The following table holds calculated minimum direct gap and surface energy for 9 films with (001) faces. We run all calculations with r2SCAN in the unnamed plane-wave code.

| crystal | crystal structure | film | minimum direct gap (eV) | surface energy (J/m²) |
|---|---|---|---|---|
| SiO2(001) | P4_12_12 | 5.3 Å | 4.10 | 2.22 |
| MgTaNbO6(001) | P-42_1m | 9.2 Å | 2.16 | 2.15 |
| GeN2(001) | Pa-3 | 9.4 Å | 2.09 | 1.89 |
| HfO2(001) | Pbca | 5.1 Å | 3.78 | 1.78 |
| ScAl2InO6(001) | P2_1/c | 7.7 Å | 2.09 | 1.50 |
| GeSnO4(001) | P2_1/c | 5.1 Å | 1.61 | 1.49 |
| NaIO4(001) | I4_1/a | 5.7 Å | 3.14 | 0.25 |
| PbSe(001) | rock salt | 15.6 Å | 1.04 | 0.25 |
| NaSb(001) | P2_1/c | 11.0 Å | 1.20 | 0.23 |

Crystals with a larger minimum direct gap mostly have a higher surface energy as well. Compare NaIO4(001) with GeN2(001): NaIO4(001) has the larger minimum direct gap, 3.14 eV against 2.09 eV, while its surface energy of 0.25 J/m² is lower than the 1.89 J/m² of GeN2(001).

Of all crystals in the table, SiO2(001) has the highest surface energy (2.22 J/m²) and NaSb(001) the lowest (0.23 J/m²). A mean surface energy of 1.56 J/m² holds for the 6 crystals that contain oxygen, against 0.79 J/m² for the remaining ones.